Density and volume per atom in crystals of space group Pmmm that contain arsenic

I ran PBE calculations in the unnamed code for 12 crystals of space group Pmmm that contain arsenic, and the table collects the resulting density and volume per atom. Unlike the other values, the mean atomic mass comes straight from the chemical formula.

```
crystal    density (g/cm³)  volume per atom (Å³)  mean atomic mass (u)
BAs                   4.89                  14.6                    43
BAs2                  5.64                  15.8                    54
AsHF                  3.13                  16.8                    32
As2CO3                3.02                  19.3                    35
As                    5.55                  22.4                    75
TiAs3Te               5.83                  22.8                    80
MgGa3As3              4.57                  23.8                    65
GaAs                  4.86                  24.7                    72
Lu3Pb3As2            10.53                  25.6                   162
In3SbAs2              6.50                  26.2                   103
AsTe2                 5.91                  30.9                   110
Si3As2                2.41                  32.3                    47
```

The highest density in the table belongs to Lu3Pb3As2, at 10.53 g/cm³, and the lowest to Si3As2, at 2.41 g/cm³. The mean atomic mass and the density largely move in step: the higher the one, the higher the other, as a rule. The rule does not hold for MgGa3As3 compared with BAs. Its mean atomic mass is higher (65 u versus 43 u), but its density is lower (4.57 g/cm³ versus 4.89 g/cm³). The lower density of MgGa3As3 compared with BAs comes down to volume alone. Its atoms are heavier, but they also take up more room, 23.8 Å³ per atom against 14.6 Å³. Dividing mean atomic mass by volume per atom gives the density, and the larger volume tips the balance. A second exception involves GaAs and BAs2: GaAs has the higher mean atomic mass (72 u against 54 u), yet its density of 4.86 g/cm³ is lower than the 5.64 g/cm³ of BAs2. I find the comparison between GaAs and BAs2 instructive. GaAs has the heavier atoms, but each takes up 24.7 Å³, against 15.8 Å³ in BAs2. Since density is the mean atomic mass divided by the volume per atom, that larger volume is what makes GaAs the less dense crystal.